Each row holds one of 9 point defects in crystals that contain platinum. The columns give change in volume per atom, density of states near the Fermi level and distance to the site's neighbours. The values come from calculations with HSE06 in the unnamed plane-wave code.

| crystal | crystal structure | defect | change in volume (%) | DOS within 0.4 eV of the Fermi level (states/eV per atom) | mean distance to neighbours (Å) |
|---|---|---|---|---|---|
| PtSi | Pnma | 6.25% Cu | -0.58 | 0.209 | 2.626 |
| TiPt3 | P6_3/mmc | Hf-doped, cell of 32 atoms | 0.94 | 0.223 | 2.796 |
| MnPt3 | Cu3Au type | Ni-doped, cell of 32 atoms | -0.59 | 0.462 | 2.735 |
| Pt2Si | I4/mmm | Sn-doped, cell of 24 atoms | 2.61 | 0.268 | 2.764 |
| CoPtO2 | R-3m | In-doped, cell of 28 atoms | 4.33 | 0.091 | 2.084 |
| AgPt3 | Cu3Au type | Au-doped, cell of 32 atoms | 0.54 | 0.628 | 2.826 |
| In2Pt | antifluorite | 2.5% Ga | -0.44 | 0.339 | 2.658 |
| AlPt | P2_13 | Cu-doped, cell of 32 atoms | -0.24 | 0.089 | 2.632 |
| InPt7 | Fm-3m | Ge-doped, cell of 32 atoms | -0.73 | 0.790 | 2.770 |

The density of states near the Fermi level and the distance to the site's neighbours tend to rise together in this table. Compare Ni-doped MnPt3 with Hf-doped TiPt3. The density of states near the Fermi level of Ni-doped MnPt3 is higher: 0.462 states/eV per atom against 0.223 states/eV per atom. The distance to the site's neighbours of Ni-doped MnPt3 is smaller: 2.735 Å against 2.796 Å. The distance to the site's neighbours ranges from 2.084 Å for In-doped CoPtO2 to 2.826 Å for Au-doped AgPt3.